### Calculated Fermi velocities for crystals of two elements

This table holds the Fermi velocities of 15 crystals of two elements. The numbers come from PBEsol calculations run in GPAW. The crystal structures were relaxed beforehand with another method, PBE. The mean atomic mass is not a calculated result. It follows from the formula.

| crystal | mean Fermi velocity (×10⁵ m/s) | mean atomic mass (u) |
|---|---|---|
| TiAl3 (Imm2) | 4.930 | 32.20 |
| NbC (rock salt) | 7.992 | 52.46 |
| MoC (WC type) | 5.495 | 53.98 |
| LiCd (Fd-3m) | 10.060 | 59.67 |
| PdSe (rock salt) | 9.332 | 92.70 |
| NiAg3 (Cu3Au type) | 4.459 | 95.58 |
| RhRu2 (CdI2 type) | 5.189 | 101.68 |
| Fe2Pt (CdI2 type) | 2.903 | 102.26 |
| Ni2Pt (CdI2 type) | 2.770 | 104.16 |
| TiPt (Pmma) | 3.308 | 121.47 |
| WMo (Imma) | 7.158 | 139.90 |
| InBi (P4/nmm) | 6.474 | 161.90 |
| Pt2Ru (Immm) | 3.340 | 163.74 |
| Ta3W (Cmmm) | 4.861 | 181.67 |
| AuBi2 (fluorite) | 12.655 | 204.98 |

Knowing the mean atomic mass of a crystal in this table does not help you guess its Fermi velocity. Ni2Pt has the lowest Fermi velocity of all entries. AuBi2 has the highest Fermi velocity.